The table below lists the minimum optical phonon frequency, lattice parameter a and band gap of 11 crystals of space group R-3m that contain sulfur, as calculated with r2SCAN+rVV10 in VASP.

| crystal | min. optical phonon at Γ (cm⁻¹) | a (Å) | band gap (eV) |
|---|---|---|---|
| TaS2 | 221 | 3.369 | 0.00 |
| As2S3 | -36 | 3.607 | 0.95 |
| In2S3 | -83 | 3.804 | 0.95 |
| Bi2Te2S | 37 | 4.261 | 0.56 |
| AlS | 92 | 3.569 | 1.65 |
| Sb2S3 | 52 | 3.889 | 0.52 |
| Y2Te2S | 50 | 4.183 | 0.78 |
| NbS2 | 218 | 3.374 | 0.00 |
| InS | 48 | 3.874 | 1.17 |
| Bi2S3 | 41 | 4.017 | 0.97 |
| GaS | 84 | 3.589 | 1.94 |

The series As2S3 0.95 eV, Sb2S3 0.52 eV, Bi2S3 0.97 eV, in which one element descends its group, shows a band gap that changes direction along the way. The band gap and the minimum optical phonon frequency show no discernible correlation here. A negative phonon frequency in the table stands for an imaginary one. It follows that the corresponding structure is not stable in this form.